The following table gives calculated minimum optical phonon frequency, mean nearest-neighbour distance and maximum zone-centre phonon frequency without LO shift for 10 crystals that contain tellurium. The calculations used PET-MAD-S 1.6 as implemented in UPET. The mean atomic mass is not a calculated result but follows directly from the chemical formula.

| crystal | structure | mean atomic mass (u) | min. optical phonon at Γ (cm⁻¹) | mean nearest-neighbour distance (Å) | max. phonon at Γ, no LO shift (cm⁻¹) |
|---|---|---|---|---|---|
| TeO2 | P4_32_12 | 53 | 53.5 | 1.894 | 789.6 |
| ZnCdTe2 | P-4m2 | 108 | 48.2 | 2.705 | 171.8 |
| Zn3Te2Se | P3m1 | 88 | 43.1 | 2.549 | 213.7 |
| HgZnTe2 | P-4m2 | 130 | 36.2 | 2.704 | 171.9 |
| K5AgTe3 | P-62m | 76 | 34.1 | 3.155 | 146.3 |
| Mg2Cd2Te3Se | Amm2 | 92 | 29.8 | 2.718 | 277.7 |
| Ba3Hf2Te7 | I4/mmm | 139 | -32.7 | 3.008 | 166.7 |
| Zn2Sn2Te3Se | Cm | 104 | -65.3 | 2.745 | 182.5 |
| ZnSn2Pb2Te5 | P4mm | 136 | -70.4 | 3.005 | 152.3 |
| GeSb2Te2S2 | I-4m2 | 91 | -163.6 | 2.837 | 212.3 |

Of all entries, the highest minimum optical phonon frequency belongs to TeO2 (53.5 cm⁻¹) and the lowest minimum optical phonon frequency to GeSb2Te2S2 (-163.6 cm⁻¹). Where the minimum optical phonon frequency is higher, the mean nearest-neighbour distance is usually smaller. K5AgTe3 has a higher minimum optical phonon frequency than Zn2Sn2Te3Se (34.1 cm⁻¹ against -65.3 cm⁻¹), yet its mean nearest-neighbour distance is larger, at 3.155 Å against 2.745 Å.

A negative entry in the phonon table stands for an imaginary frequency. Such a frequency means that the structure, in this form, is not stable. Whether all of these crystals can be prepared is not shown by such calculations, and several exist only in theory.